## Computed refractive index and effective electron mass for crystals that contain germanium

All refractive index and effective electron mass values for the 7 crystals that contain germanium below were calculated in VASP at the LDA level.

| crystal | long-wavelength refractive index | electron mass (mₑ) |
|---|---|---|
| GeO2 (P4_2/mnm) | 2.07 | 0.24 |
| ZrGeO4 (I-4m2) | 2.09 | 0.60 |
| Zr2GeSnO8 (Immm) | 2.18 | 0.39 |
| SiGeSnN4 (P2_1/m) | 2.26 | 0.30 |
| SrLi2GeS4 (I-42m) | 2.31 | 0.40 |
| GeSnO3 (Amm2) | 2.31 | 0.37 |
| HfSi4GeN8 (R3m) | 2.54 | 0.37 |

No consistent pattern links the effective electron mass to the refractive index among the crystals listed. At one end of the range stands ZrGeO4, whose effective electron mass of 0.60 mₑ is the largest in the table, and at the other end GeO2, with 0.24 mₑ.